Band gap, formation energy and mean nearest-neighbour distance in crystals that contain indium from calculations

For 12 crystals that contain indium, the band gap, formation energy and mean nearest-neighbour distance were calculated with PBEsol. The calculations were done in VASP. The table shows the results.

```
crystal        structure  band gap (eV)  formation energy (eV/atom)  mean nearest-neighbour distance (Å)
In5Ag4Au3             Cm           0.00                       −0.09                               2.7782
GaIn6N7              R3m           0.00                       −0.07                               2.1099
AlInS3               R32           1.49                       −0.81                               2.4471
InBiTeO           P4/nmm           0.00                       −0.54                               2.7362
Al2GaInSe6            R3           0.19                       −0.61                               2.5454
ZnGa2In2CdO8          Pm           0.86                       −1.66                               2.0072
ScInO3                Cc           2.45                       −2.56                               2.0922
Al3InB2N6             P1           3.14                       −1.04                               1.7122
ScGa2InN4           Imma           0.82                       −0.53                               2.1567
InCu2Pd2SnBi2       P3m1           0.00                       −0.19                               2.6698
YAl2InN4          P4/mmm           0.90                       −0.78                               2.1703
Al5InSb5As            Pm           0.67                       −0.14                               2.6114
```

When the formation energy is higher, the band gap is usually smaller. One exception can be seen when Al5InSb5As is compared with InBiTeO. Al5InSb5As has the higher formation energy, −0.14 eV/atom against −0.54 eV/atom. But its band gap is larger, 0.67 eV against 0.00 eV. The tendency also fails for AlInS3 and ZnGa2In2CdO8. AlInS3 has a formation energy of −0.81 eV/atom, while ZnGa2In2CdO8 has −1.66 eV/atom. So AlInS3 has the higher formation energy. Its band gap is larger, though, with 1.49 eV against 0.86 eV for ZnGa2In2CdO8.